### Crystals of three elements and their effective hole mass and band gap

Below are 6 crystals of three elements. For each, the effective hole mass and band gap are given. The values come from PBE+D3(BJ) calculations in ABINIT 10.8.3. The geometries come from an earlier relaxation with PBEsol.

| crystal | hole mass (mₑ) | band gap (eV) |
|---|---|---|
| SiGeO4 (P6_3) | 2.2 | 4.38 |
| Cd4TeS3 (P-43m) | 0.2 | 0.74 |
| MgCd2Te3 (I-4m2) | 0.2 | 1.27 |
| SnSiO4 (P6_3) | 3.0 | 3.07 |
| MgCd2Se3 (I-4m2) | 0.3 | 1.19 |
| LaIO (P4/nmm) | 0.7 | 3.27 |

The effective hole mass and the band gap tend to rise together. A larger effective hole mass usually comes with a larger band gap. An exception: SnSiO4 has a larger effective hole mass than SiGeO4 (3.0 mₑ against 2.2 mₑ). Its band gap is smaller all the same (3.07 eV against 4.38 eV). For the 3 crystals that contain cadmium, the effective hole mass averages 0.2 mₑ. The remaining crystals average 2.0 mₑ.